Films with (0001) faces that contain silicon compared by density of states near the Fermi level and work function

This table gathers the density of states near the Fermi level and work function of 6 films with (0001) faces that contain silicon, all computed at the LDA level with SIESTA. Relaxation of the crystal structures preceded these calculations and was carried out with PBEsol.

| crystal | crystal structure | film | DOS within 0.2 eV of the Fermi level (states/eV per atom) | work function (eV) |
|---|---|---|---|---|
| TaSiSn(0001) | – | 9 Å, Sn at the surface | 0.71 | 3.876 |
| TaSi2(0001) | P6_422 | 10.9 Å | 0.72 | 4.283 |
| TaSiAs(0001) | – | 9 Å, As at the surface | 0.33 | 4.567 |
| NbSi2(0001) | P6_222 | 10.9 Å | 0.77 | 4.125 |
| TaAlSi(0001) | – | 9 Å, Al at the surface | 0.55 | 4.125 |
| VSi2(0001) | P6_222 | 10.6 Å | 0.88 | 4.215 |

The work function ranges from 3.876 eV for TaSiSn(0001) to 4.567 eV for TaSiAs(0001). No consistent connection between density of states near the Fermi level and work function can be read from these values.